Table: density and Poisson's ratio, crystals of four elements

Calculated density and Poisson's ratio for 8 crystals of four elements (MACE-MPA-0, MACE).

```
crystal,density (g/cm³),Poisson's ratio
ZnCu2GeTe4 (Aem2),5.67,0.3265
MgZn2GeO4 (Cm),4.67,0.3782
LaYBr3Cl3 (P-6),4.22,0.2656
Al5Ga3As7P (Cm),4.04,0.3022
KYSn2O6 (Fm-3m),5.69,0.2549
Ni6IrRuSi8 (Pm),7.13,0.3079
Pb6Te2Se3S (P3m1),7.79,0.2826
Co2Pt5RuSi8 (Cm),10.32,0.3195
```

In this table the Poisson's ratio and the density show no clear relation. Of all entries, MgZn2GeO4 shows the highest Poisson's ratio (0.3782) and KYSn2O6 the lowest (0.2549).